# Band gap and lattice parameter c for a set of crystals of space group Fmmm that contain selenium

For 7 crystals of space group Fmmm that contain selenium, the band gap and lattice parameter c were calculated with PBE, using VASP, and are given below. Calculations with PBE usually give band gaps smaller than those measured.

```
crystal      band gap (eV)   c (Å)
CsAlTeSe             2.154  13.161
CsGaTeSe             1.272  13.206
CsScTeSe             1.733  13.275
CsInTeSe             1.460  13.334
Cs2Pd3Se4            1.035  14.929
Cs2NiPd2Se4          0.761  15.077
Cs2Ni3Se4            0.569  15.363
```

Where the lattice parameter c was larger, the band gap was usually smaller. CsScTeSe and CsGaTeSe went against this. With a lattice parameter c of 13.275 Å, CsScTeSe exceeded CsGaTeSe, at 13.206 Å, yet the band gap of CsScTeSe was 1.733 eV and thus larger than the 1.272 eV of CsGaTeSe. A pair with nearly equal lattice parameter c was CsAlTeSe, at 13.161 Å, and CsGaTeSe, at 13.206 Å. The band gap was 2.154 eV for the first and 1.272 eV for the second. The series CsAlTeSe 13.161 Å, CsGaTeSe 13.206 Å, CsInTeSe 13.334 Å differed in one element only, taken from successive rows of one group. Each step down gave a higher lattice parameter c.